### Crystals of the CdI2 type: lattice parameter c, Fermi velocity, mean nearest-neighbour distance and density

This table gives 6 crystals of the CdI2 type and their lattice parameter c, Fermi velocity, mean nearest-neighbour distance and density. All values come from RPBE calculations run in SIESTA.

```
crystal  c (Å)  mean Fermi velocity (×10⁵ m/s)  mean nearest-neighbour distance (Å)  density (g/cm³)
Ti2O      4.86                            3.79                                2.171            4.889
Sn2O      6.54                            8.71                                2.548            6.736
Pt2O      4.04                            2.80                                2.360           16.085
Al2Mo     2.72                            4.21                                2.625            5.370
Al2Co     2.73                            5.24                                2.489            4.729
Al2Re     2.69                            7.95                                2.660            9.009
```

Most crystals with a larger lattice parameter c show a smaller mean nearest-neighbour distance. The tendency does not hold for Sn2O and Pt2O. The lattice parameter c of Sn2O is larger: 6.54 Å against 4.04 Å. But its mean nearest-neighbour distance is larger: 2.548 Å against 2.360 Å. The lattice parameter c of Sn2O is 6.54 Å. This is the largest value in the table. The lattice parameter c of Al2Re is the smallest, at 2.69 Å. RPBE usually gives volumes slightly larger than measured ones. Its densities are therefore slightly too low.